For a first look at crystals that contain oxygen, the table shows the minimum direct gaps of 11 of them, as calculated with r2SCANh in VASP. The crystal structures themselves come from an earlier relaxation with PBEsol, a separate method. You do not need a calculation for the mean atomic mass: it comes straight from the formula.

<table>
<tr><th>crystal</th><th>minimum direct gap (eV)</th><th>mean atomic mass (u)</th></tr>
<tr><td>Pb2SeSO6 (Pm)</td><td>4.132</td><td>62.14</td></tr>
<tr><td>LuScTa2O8 (P2)</td><td>5.584</td><td>59.15</td></tr>
<tr><td>CaWO4 (I4_1/amd)</td><td>5.636</td><td>47.99</td></tr>
<tr><td>ZrO2 (P4_2/nmc)</td><td>5.598</td><td>41.07</td></tr>
<tr><td>Sr2ZrTiO6 (I4/m)</td><td>4.008</td><td>41.03</td></tr>
<tr><td>ZnO (zinc blende)</td><td>2.026</td><td>40.69</td></tr>
<tr><td>Zn2GeO4 (I-42d)</td><td>3.461</td><td>38.20</td></tr>
<tr><td>KLaTi2O6 (Amm2)</td><td>3.348</td><td>36.97</td></tr>
<tr><td>LiNbO3 (P2_1/c)</td><td>4.719</td><td>29.57</td></tr>
<tr><td>TiO2 (Fd-3m)</td><td>4.663</td><td>26.62</td></tr>
<tr><td>SiO2 (P6_3/mmc)</td><td>6.849</td><td>20.03</td></tr>
</table>

If you compare the minimum direct gap with the mean atomic mass, no clear pattern shows up in this table. LuScTa2O8 and ZrO2 are close in minimum direct gap, 5.584 eV against 5.598 eV, yet they differ clearly in mean atomic mass, 59.15 u against 41.07 u. The minimum direct gap runs from 2.026 eV for ZnO up to 6.849 eV for SiO2.